This table brings together 12 crystals that contain carbon and reports their volumes per atom, which we compute with optB86b-vdW in VASP. We derive the mean atomic mass from the formula rather than from the calculations.

```json
[
  {"crystal": "SnC", "structure": "P6_3/mmc", "mean atomic mass (u)": 65.4, "volume per atom (Å³)": 22.7},
  {"crystal": "ZrC", "structure": "P6_3/mmc", "mean atomic mass (u)": 51.6, "volume per atom (Å³)": 15.3},
  {"crystal": "Re3SnC", "structure": "Pm-3m", "mean atomic mass (u)": 137.9, "volume per atom (Å³)": 14.3},
  {"crystal": "Ta5NbC3", "structure": "P31m", "mean atomic mass (u)": 114.9, "volume per atom (Å³)": 13.9},
  {"crystal": "CdCN2", "structure": "R-3m", "mean atomic mass (u)": 38.1, "volume per atom (Å³)": 13.3},
  {"crystal": "ZrHfC2", "structure": "R-3m", "mean atomic mass (u)": 73.4, "volume per atom (Å³)": 12.7},
  {"crystal": "ZrHf2C3", "structure": "I4/mmm", "mean atomic mass (u)": 80.7, "volume per atom (Å³)": 12.6},
  {"crystal": "AlWCN", "structure": "P3m1", "mean atomic mass (u)": 59.2, "volume per atom (Å³)": 11.9},
  {"crystal": "TaNbC2", "structure": "P4/mmm", "mean atomic mass (u)": 74.5, "volume per atom (Å³)": 11.2},
  {"crystal": "TaNb2C3", "structure": "P-3m1", "mean atomic mass (u)": 67.1, "volume per atom (Å³)": 11.2},
  {"crystal": "WC", "structure": "WC type", "mean atomic mass (u)": 97.9, "volume per atom (Å³)": 10.5},
  {"crystal": "MoC", "structure": "WC type", "mean atomic mass (u)": 54.0, "volume per atom (Å³)": 10.3}
]
```

Knowing the mean atomic mass of a crystal here tells little about its volume per atom.